# Results for the mean nearest-neighbour distance and formation energy of crystals that contain mercury

The table lists the mean nearest-neighbour distance and formation energy of 8 crystals that contain mercury, calculated with SevenNet-l3i5+D3(BJ) in SevenNet. The mean atomic mass was not a result of the calculations but followed from the chemical formula.

```
crystal     structure  mean nearest-neighbour distance (Å)  mean atomic mass (u)  formation energy (eV/atom)
Mg3HgF8          Pmmm                                2.024                    35                     -3.0034
HgSbAsO6         P312                                1.947                    55                     -1.1443
Zn3HgPbS5         R3m                                2.413                    76                     -0.5966
Mg2ZnHgSe4         Cm                                2.528                    79                     -0.7927
ZnHgSe2        P6_3mc                                2.519                   106                     -0.3802
CdHg5S6            Pm                                2.559                   109                     -0.2917
Hg7Se2S5        I-4m2                                2.586                   123                     -0.2018
CdHg3Te4        P-43m                                2.828                   153                     -0.1701
```

The data showed a general tendency for the mean nearest-neighbour distance to be larger where the mean atomic mass was higher. The comparison of HgSbAsO6 with Mg3HgF8 ran counter to this: a mean atomic mass of 55 u against 35 u came with a mean nearest-neighbour distance of 1.947 Å against 2.024 Å, so the mean nearest-neighbour distance of HgSbAsO6 was smaller. The calculations placed CdHg3Te4 at the top of the range in mean nearest-neighbour distance, with 2.828 Å, and HgSbAsO6 at the bottom, with 1.947 Å.